**Crystals of space group R-3: formation energy and volume per atom**

For 14 crystals of space group R-3, the formation energy and volume per atom were calculated with PBE+U, using VASP. The results are collected in the table that follows. No calculation was needed for the mean atomic mass, which is fixed by the composition of each crystal.

| crystal | formation energy (eV/atom) | volume per atom (Å³) | mean atomic mass (u) |
|---|---|---|---|
| Nd8GdIr6 | -0.630 | 25.8 | 164.3 |
| Sm7Gd2Co6 | -0.096 | 23.3 | 114.7 |
| MnSnO3 | -2.078 | 12.5 | 44.3 |
| ZrNiO3 | -2.754 | 11.7 | 39.6 |
| BaCr2Fe2O8 | -2.084 | 13.4 | 37.0 |
| MnCu3F6 | -1.890 | 13.1 | 36.0 |
| CrNiO3 | -1.678 | 10.0 | 31.7 |
| Cr3FeO7 | -1.941 | 11.7 | 29.4 |
| NaCr8O13 | -2.206 | 11.2 | 29.4 |
| Na2MnNiF6 | -2.795 | 12.9 | 27.4 |
| MgCr3O7 | -2.161 | 11.5 | 26.6 |
| SrMnB2O6 | -2.718 | 11.3 | 26.0 |
| VAlO3 | -2.962 | 9.7 | 25.2 |
| Li6CrCuF12 | -2.894 | 10.7 | 19.3 |

A higher mean atomic mass usually goes along with a higher formation energy, although the pattern is not strict. The tendency does not hold everywhere. For ZrNiO3, the mean atomic mass is 39.6 u, above the 29.4 u of Cr3FeO7, but the formation energy of ZrNiO3, -2.754 eV/atom, is lower than that of Cr3FeO7, -1.941 eV/atom. The formation energy ranges from -2.962 eV/atom for VAlO3 to -0.096 eV/atom for Sm7Gd2Co6.